Computed surface energy and minimum direct gap for films with (110) faces

What follows are the calculated surface energy and minimum direct gap of 6 films with (110) faces. The method was vdW-DF-C09, and the program was SIESTA 5.4.2.

```
crystal       crystal structure    film  surface energy (J/m²)  minimum direct gap (eV)
KH(110)               rock salt  15.9 Å                    0.4                    2.945
MgZnO2(110)              P4/mmm   4.3 Å                    1.2                    2.711
GaAgSe2(110)              I-42d   6.3 Å                    0.5                    1.512
CdTe(110)           zinc blende  11.7 Å                    0.4                    1.389
GaAs(110)           zinc blende   8.0 Å                    0.8                    1.249
InSb(110)           zinc blende   6.9 Å                    0.6                    0.819
```

Knowing the minimum direct gap of a crystal here says little about its surface energy. The minimum direct gap is largest for KH(110) (2.945 eV) and smallest for InSb(110) (0.819 eV).